The maximum atomic spin moment, maximum gap near the Fermi level and change in volume per atom of 7 point defects in crystals that contain zinc are listed in the table below. All values were calculated with PBEsol in the unnamed plane-wave code.

| crystal | crystal structure | defect | max. spin moment of an atom (μB) | max. gap near the Fermi level (eV) | change in volume (%) |
|---|---|---|---|---|---|
| K2MgZnF6 | Fm-3m | 25% Tl | 0.187 | 3.2 | 5.975 |
| MgZn2O3 | Pmm2 | 12.5% Ag | 0.274 | 0.9 | 2.334 |
| Zn2GaNO2 | Cmc2_1 | Cd-doped, cell of 36 atoms | 0.252 | 0.6 | 1.947 |
| MgZnO2 | P-4m2 | Ag-doped, cell of 32 atoms | 0.295 | 1.0 | 1.465 |
| MgZn3O4 | Cm | Mn-doped, −2.4% biaxial strain in the (11-20) plane, cell of 32 atoms | 3.750 | 0.3 | 0.494 |
| ZnAl2O4 | spinel | Cu-doped, cell of 56 atoms | 0.621 | 3.1 | −0.016 |
| ZnO | wurtzite | Co-doped, cell of 48 atoms | 2.413 | 0.4 | −0.048 |

An inverse relation between maximum atomic spin moment and change in volume per atom is seen: the crystals with a larger maximum atomic spin moment mostly show a smaller change in volume per atom. One deviation is seen for MgZn2O3 with 12.5% Ag compared with Cd-doped Zn2GaNO2: the maximum atomic spin moment is larger for MgZn2O3 with 12.5% Ag (0.274 μB) than for Cd-doped Zn2GaNO2 (0.252 μB), whereas the change in volume per atom of MgZn2O3 with 12.5% Ag (2.334 %) is larger than that of Cd-doped Zn2GaNO2 (1.947 %). The change in volume per atom is largest for K2MgZnF6 with 25% Tl (5.975 %) and smallest for Co-doped ZnO (−0.048 %).